Calculated densities of states near the Fermi level of crystals that contain germanium

The table below lists the densities of states near the Fermi level of 12 crystals that contain germanium, as calculated with LDA in Elk. All structures entered the calculations in the form obtained from an earlier relaxation with rev-vdW-DF2. The mean atomic mass is given for reference. It is determined by the formula rather than by the calculations.

| crystal | DOS within 0.2 eV of the Fermi level (states/eV per atom) | mean atomic mass (u) |
|---|---|---|
| Ga2Ge2Se5 (P-3m1) | 0.20 | 75.51 |
| ScInGe2Te5 (P3m1) | 0.44 | 104.78 |
| GeSe2 (CdI2 type) | 0.34 | 76.86 |
| GeSn2C (P-6m2) | 0.66 | 80.52 |
| GaGe2SbTe5 (P3m1) | 0.30 | 108.30 |
| Ga2Ge2Te5 (P-3m1) | 0.39 | 102.52 |
| Ge2Sn (I4/mmm) | 0.54 | 87.99 |
| WGe2 (I4/mmm) | 0.31 | 109.70 |
| Ga2Ge2S5 (P-3m1) | 0.11 | 49.45 |
| GeS (NiAs type) | 0.14 | 52.34 |
| GeSn4C3 (P3m1) | 0.24 | 72.94 |
| GeSe (NiAs type) | 0.15 | 75.80 |

Among these crystals, GeSn2C has the highest density of states near the Fermi level and Ga2Ge2S5 the lowest. On the whole, crystals with a higher mean atomic mass also have a higher density of states near the Fermi level. The tendency does not hold in every case. Compare WGe2 and GeSn2C: the former has the higher mean atomic mass (109.70 u against 80.52 u), but its density of states near the Fermi level is lower (0.31 states/eV per atom against 0.66 states/eV per atom). GaGe2SbTe5 and Ge2Sn provide another counterexample. With 108.30 u against 87.99 u, GaGe2SbTe5 has the higher mean atomic mass of the two, but its density of states near the Fermi level, 0.30 states/eV per atom, is lower than the value of 0.54 states/eV per atom for Ge2Sn. Consider the series Ga2Ge2S5 0.11 states/eV per atom, Ga2Ge2Se5 0.20 states/eV per atom, Ga2Ge2Te5 0.39 states/eV per atom. Only one element is exchanged, moving down a group, and the density of states near the Fermi level increases with every step.